Table of band gap, mean nearest-neighbour distance and surface energy for films with (110) faces that contain oxygen

For 13 films with (110) faces that contain oxygen we give the band gap, mean nearest-neighbour distance and surface energy. All values were computed with PBEsol using GPAW 26.7.0.

```
crystal        crystal structure    film  band gap (eV)  mean nearest-neighbour distance (Å)  surface energy (J/m²)
SrO(110)               rock salt   7.2 Å            1.9                                2.371                    1.2
CdO(110)               rock salt   6.6 Å            0.0                                2.238                    1.3
ZrHfO4(110)               I4_1/a   7.1 Å            3.5                                2.008                    1.2
ZrO2(110)               I4_1/amd   5.6 Å            3.9                                1.954                    1.5
TaAlO4(110)               I4_1md   6.9 Å            3.4                                1.874                    1.3
HfTiO4(110)               I4_1md   4.7 Å            3.8                                1.861                    1.0
TiO2(110)                   C2/m   7.1 Å            2.8                                1.822                    0.7
YAsO4(110)              I4_1/amd   7.5 Å            3.5                                1.806                    0.9
GeO2(110)                  I-42d   9.0 Å            2.1                                1.739                    1.5
Sc2Si2O7(110)               C2/m  10.2 Å            4.2                                1.718                    1.0
SnSiO4(110)               C222_1  15.3 Å            2.6                                1.698                    0.5
SiO2(110)                 C222_1   4.3 Å            5.6                                1.641                    0.5
NaNO2(110)                  Imm2  11.9 Å            2.4                                1.553                    0.1
```

The mean surface energy is 0.7 J/m² over the 3 crystals that contain silicon and 1.1 J/m² over the remainder. Crystals with a larger mean nearest-neighbour distance mostly have a higher surface energy as well. Compare SrO(110) with GeO2(110): the mean nearest-neighbour distance is 2.371 Å and 1.739 Å respectively, so SrO(110) has the larger mean nearest-neighbour distance, yet its surface energy is lower (1.2 J/m² against 1.5 J/m²). The tendency also fails for TiO2(110) and Sc2Si2O7(110). Although TiO2(110) has the larger mean nearest-neighbour distance of the two (1.822 Å, against 1.718 Å for Sc2Si2O7(110)), its surface energy is lower: 0.7 J/m² as opposed to 1.0 J/m².